### Crystals of three elements: transverse speed of sound and elastic constant C44

Below are transverse speed of sound and elastic constant C44 of 6 crystals of three elements, all computed with RPBE in SIESTA 5.4.2.

```json
[
  {"crystal": "TiAlRu2", "structure": "Heusler", "transverse speed of sound (km/s)": 3.4, "C44 (GPa)": 93.3},
  {"crystal": "In4AsN3", "structure": "P-43m", "transverse speed of sound (km/s)": 2.4, "C44 (GPa)": 47.2},
  {"crystal": "Ge2SnPb", "structure": "P-4m2", "transverse speed of sound (km/s)": 1.9, "C44 (GPa)": 27.6},
  {"crystal": "CaLiZn2", "structure": "F-43m", "transverse speed of sound (km/s)": 1.9, "C44 (GPa)": 18.6},
  {"crystal": "LiLa2Rh2", "structure": "P4/mbm", "transverse speed of sound (km/s)": 1.5, "C44 (GPa)": 17.5},
  {"crystal": "CaPdBr6", "structure": "R-3", "transverse speed of sound (km/s)": 1.4, "C44 (GPa)": 10.5}
]
```

Of all entries, TiAlRu2 has the highest transverse speed of sound (3.4 km/s) and CaPdBr6 the lowest (1.4 km/s). As elastic constant C44 rises, transverse speed of sound mostly rises too.